**Calculated volume per atom and band gap for a set of crystals that contain oxygen**

The table lists volume per atom and band gap for 11 crystals that contain oxygen, calculated at the PBE level with CP2K 2026.2. Mean atomic masses derive from the chemical formulas, not from the calculations.

```
crystal           mean atomic mass (u)  volume per atom (Å³)  band gap (eV)
BaO (P4/nmm)                     76.66                22.319           2.78
HfSiO (P4/nmm)                   74.19                13.057           0.00
Sc4Sb2O (I4/mmm)                 62.76                20.156           0.00
W3SO12 (Pmmm)                    48.47                12.562           0.00
Zr3HfO8 (C2/c)                   48.35                11.408           4.18
NaCo2AgO4 (C2/m)                 39.09                10.342           0.47
Zr2TiO6 (I4/mmm)                 36.26                10.603           1.43
KLiNb2O6 (R32)                   32.78                12.390           1.83
ZrTi2O6 (C2)                     31.44                21.576           3.64
SiGe3O8 (Immm)                   31.16                 9.444           1.57
MgCo2O4 (spinel)                 29.45                 9.861           0.87
```

Where the mean atomic mass is higher, the volume per atom is usually larger too. The trend does not hold for Zr3HfO8 and ZrTi2O6: with a higher mean atomic mass (48.35 u against 31.44 u), Zr3HfO8 has a smaller volume per atom (11.408 Å³ against 21.576 Å³). Likewise, the higher mean atomic mass of NaCo2AgO4 relative to KLiNb2O6 (39.09 u vs. 32.78 u) coincides with a smaller volume per atom (10.342 Å³ vs. 12.390 Å³). Despite similar mean atomic masses, 31.44 u and 31.16 u, the volume per atom of ZrTi2O6 (21.576 Å³) differs clearly from that of SiGe3O8 (9.444 Å³).

Band gaps calculated with PBE usually fall below measured ones.